# Results for crystals of space group P4/nmm: birefringence, band gap and refractive index

This section reports birefringence, band gap and refractive index of 6 crystals of space group P4/nmm, computed with PBE in Quantum ESPRESSO.

```
crystal,"birefringence, extraordinary less ordinary index",band gap (eV),long-wavelength refractive index
CsNaTe,-0.04,1.979,2.080
CsNaSe,-0.02,2.037,2.027
CsNaS,0.00,2.430,1.962
LiLaSO,-0.07,3.177,2.265
BaHCl,-0.02,3.485,1.888
BaBrCl,0.02,4.407,1.836
```

The birefringence and the refractive index broadly move in opposite directions: a higher birefringence usually comes with a lower refractive index. The tendency does not hold for CsNaS compared with BaHCl. With a higher birefringence (0.00, against -0.02 for BaHCl), CsNaS has a higher refractive index, 1.962 against 1.888.

In the series CsNaS 0.00, CsNaSe -0.02, CsNaTe -0.04, where one element is replaced by the next heavier member of its group, the birefringence falls monotonically. The highest birefringence in the table belongs to BaBrCl (0.02), the lowest to LiLaSO (-0.07).